# Results for point defects in crystals that contain silicon: distance to the site's neighbours and change in volume per atom

The 14 point defects in crystals that contain silicon in the table below were calculated with LDA in VASP, and for each we give the distance to the site's neighbours and change in volume per atom.

```
crystal     crystal structure                                             defect  mean distance to neighbours (Å)  change in volume (%)
Si2GeN4                P2_1/m                          C-doped, cell of 28 atoms                           1.8039                  1.32
Si5SnC6                  P3m1                          P-doped, cell of 48 atoms                           2.1767                  2.43
LaTi3Si4                   Pm                                           12.5% Sb                           2.8165                  3.35
NbSiC2                 P6_3mc                         Ta-doped, cell of 32 atoms                           2.0591                  0.04
Co2NiSi6                P-3m1                                           16.7% Ge                           2.5481                  2.39
PdPt3Si4                   Pm  8.33% Co, +1.5% biaxial strain in the (010) plane                           2.5742                 -1.22
Si3Sn                   P-4m2                                             10% In                           2.5283                 -0.09
Si5GeN8                    Pm                          S-doped, cell of 42 atoms                           2.1101                  3.28
Si3N4                  P6_3/m                         Ga-doped, cell of 28 atoms                           1.8594                  2.12
NiSi2                fluorite                         Au-doped, cell of 24 atoms                           2.4953                  4.77
CoNiSi4                  R-3m                         Sn-doped, cell of 24 atoms                           2.5973                  3.38
HfNbSiGeO8              I-4m2                                            12.5% N                           1.6864                 -0.54
TiMoSi2                  Pmm2                         Ge-doped, cell of 32 atoms                           2.7565                  0.46
InPt5Si                P4/mmm                          C-doped, cell of 28 atoms                           2.4117                 -0.99
```

The distance to the site's neighbours is largest for LaTi3Si4 with 12.5% Sb (2.8165 Å) and smallest for HfNbSiGeO8 with 12.5% N (1.6864 Å). In this table, the change in volume per atom shows no clear dependence on the distance to the site's neighbours. Although their distance to the site's neighbours is nearly identical, 2.5481 Å for Co2NiSi6 with 16.7% Ge and 2.5283 Å for Si3Sn with 10% In, the two differ clearly in change in volume per atom, with 2.39 % and -0.09 %.